We start with 6 crystals that contain aluminium. Their volume per atom, bulk modulus and Young's modulus were calculated with MACE-MPA-0 in MACE 0.3.16, and the table shows the results. Not every crystal in this list is necessarily one that can be made. Calculations of this kind cannot settle that question, and some of the crystals exist only on paper.

| crystal | volume per atom (Å³) | bulk modulus (GPa) | Young's modulus (GPa) |
|---|---|---|---|
| Al3In2SbAs4 (Cm) | 26.6 | 59 | 66 |
| Sc2AlCo (P4/mmm) | 17.2 | 89 | 123 |
| MgAlIn3CdO8 (R3m) | 12.9 | 132 | 144 |
| Ti4AlGa3 (Pmmm) | 15.8 | 123 | 178 |
| AlGa2InO6 (P-3m1) | 11.0 | 175 | 188 |
| AlBiO3 (cubic perovskite) | 11.0 | 195 | 263 |

The Young's modulus is highest for AlBiO3 (263 GPa) and lowest for Al3In2SbAs4 (66 GPa). Crystals with a higher bulk modulus tend to have a higher Young's modulus as well, although the trend is not strict. One exception is worth pointing out: MgAlIn3CdO8 has a higher bulk modulus than Ti4AlGa3 (132 GPa against 123 GPa), but its Young's modulus is lower, 144 GPa compared with 178 GPa. Taking the mean Young's modulus of the 3 crystals that contain oxygen gives 198 GPa, and the same mean for all the others gives 122 GPa.